**Results for crystals of space group P6/mmm: elastic constant C11, bulk modulus, Young's modulus and maximum zone-centre phonon frequency without LO shift**

For 12 crystals of space group P6/mmm, elastic constant C11, bulk modulus, Young's modulus and maximum zone-centre phonon frequency without LO shift were calculated with SevenNet-0 using SevenNet. The results are given below.

```
crystal   C11 (GPa)  bulk modulus (GPa)  Young's modulus (GPa)  max. phonon at Γ, no LO shift (cm⁻¹)
InBi2            44                41.1                  10.13                                    57
Mn3CdGe2        103                81.6                 104.92                                   294
SrLaCu10        118                91.1                  81.46                                   258
SrGdCu10        131                96.4                  88.63                                   270
SrScCu10        144               102.7                  93.56                                   296
NbFe6Sn6        162               111.6                  40.84                                   263
ThCu2H2         177               125.9                  90.47                                  1045
ThCo2H2         164               130.8                  64.54                                   694
ThNi2H2         220               140.7                  85.04                                   777
CaPt6B2         219               158.6                  68.38                                   565
YPt6B2          249               178.5                  71.17                                   582
TiB2            464               256.9                 351.72                                   788
```

Of all entries, TiB2 shows the highest bulk modulus (256.9 GPa) and InBi2 the lowest (41.1 GPa). Crystals with a higher elastic constant C11 tend to have a higher bulk modulus as well.

Compared with ThCo2H2, ThCu2H2 has a higher elastic constant C11 (177 GPa against 164 GPa) but a lower bulk modulus (125.9 GPa against 130.8 GPa), contrary to the tendency. Separating the 3 crystals that contain boron from the others gives mean bulk moduli of 198.0 GPa and 102.4 GPa, respectively.